Table of formation energy and mean nearest-neighbour distance for crystals that contain zinc

The formation energy and mean nearest-neighbour distance shown here were obtained from PBE+D3(BJ) calculations in CP2K for 13 crystals that contain zinc.

```
crystal        structure  formation energy (eV/atom)  mean nearest-neighbour distance (Å)
ZnAlCuAs2           Pmmm                        0.21                               2.5519
ZnGeAs2            P-4m2                       −0.09                               2.4435
ZnCdNCl             P3m1                       −0.14                               2.1189
ZnHgPI              P3m1                       −0.28                               2.5564
LiZnAs      half-Heusler                       −0.52                               2.5430
MgZn2CdTe4            Cm                       −0.55                               2.6894
MgZn3Se2S2          Fmm2                       −0.90                               2.3906
Zn6SeSO4           P-3m1                       −0.91                               2.2566
ZnSnO3               R-3                       −1.47                               2.0475
ZnIn2O4           spinel                       −1.51                               2.0875
MgZn2CdO4             Cm                       −1.59                               2.0182
MgZn5O6             P3m1                       −1.62                               1.9921
MgZnO2              P3m1                       −2.03                               1.9903
```

- MgZn2CdTe4 came out with the largest mean nearest-neighbour distance, 2.6894 Å, and MgZnO2 with the smallest mean nearest-neighbour distance, 1.9903 Å.
- When the crystals were compared, those with a larger mean nearest-neighbour distance mostly also had a higher formation energy.
- The trend was broken by MgZn2CdTe4 and ZnGeAs2: although the mean nearest-neighbour distance of MgZn2CdTe4 (2.6894 Å) was larger than that of ZnGeAs2 (2.4435 Å), its formation energy (−0.55 eV/atom) was lower than that of ZnGeAs2 (−0.09 eV/atom).